**Computed band gap, formation energy and lattice parameter a of crystals of space group Fm-3m that contain fluorine**

We run VASP with LDA on 6 crystals of space group Fm-3m that contain fluorine and report their calculated band gap, formation energy and lattice parameter a in the table. The column for mean atomic mass follows directly from each formula and involves no calculation of the crystal.

| crystal | band gap (eV) | mean atomic mass (u) | formation energy (eV/atom) | a (Å) |
|---|---|---|---|---|
| Cs2NaScF6 | 7.058 | 45 | -3.560 | 8.59 |
| CsInF3 | 2.393 | 61 | -2.683 | 9.15 |
| Cs2TlNiF6 | 0.000 | 64 | -2.390 | 8.71 |
| Cs2InTlF6 | 3.568 | 70 | -2.704 | 9.22 |
| CsTlF3 | 1.644 | 79 | -2.413 | 9.33 |
| Cs2TlBiF6 | 2.323 | 79 | -2.585 | 9.54 |

Of all entries, Cs2TlBiF6 has the largest lattice parameter a, at 9.54 Å, and Cs2NaScF6 has the smallest, at 8.59 Å. Where the lattice parameter a is larger, the mean atomic mass is usually higher too. One exception involves CsInF3 and Cs2TlNiF6. The lattice parameter a of CsInF3 is larger (9.15 Å against 8.71 Å), but its mean atomic mass is lower (61 u against 64 u).